**Table of densities of states near the Fermi level for crystals of space group P3m1**

CP2K 2026.2 was used with PBE to calculate the densities of states near the Fermi level of 12 crystals of space group P3m1. The table gives the results. The structures used here come from an earlier relaxation with PBEsol. The mean atomic mass is not a calculated result. It follows from the formula.

\begin{tabular}{lrr}
\hline
crystal & mean atomic mass (u) & DOS within 0.2 eV of the Fermi level (states/eV per atom) \\
\hline
Ti4MoAs4C & 59.91 & 0.93 \\
SiGe2C & 46.34 & 0.20 \\
ZrHf2SiC2 & 83.39 & 0.26 \\
In2Cu2Ag2Au3 & 129.26 & 0.27 \\
Ga3Sb2N & 77.78 & 0.24 \\
V3RuCN3 & 38.49 & 0.56 \\
TaCr3CN3 & 48.87 & 0.41 \\
W2CO & 98.92 & 0.36 \\
Nb2CoCuSn2 & 90.95 & 0.81 \\
HfGeSnC & 95.46 & 0.48 \\
GaB3Sb2N2 & 46.71 & 0.17 \\
NiCuRu & 74.44 & 1.13 \\
\hline
\end{tabular}

- The density of states near the Fermi level is highest for NiCuRu and lowest for GaB3Sb2N2. The values are 1.13 states/eV per atom and 0.17 states/eV per atom.
- Sorting by the mean atomic mass does not sort the density of states near the Fermi level in any clear way.
- Of the crystals listed, 3 contain copper. Their density of states near the Fermi level averages 0.74 states/eV per atom, against 0.40 states/eV per atom for the others.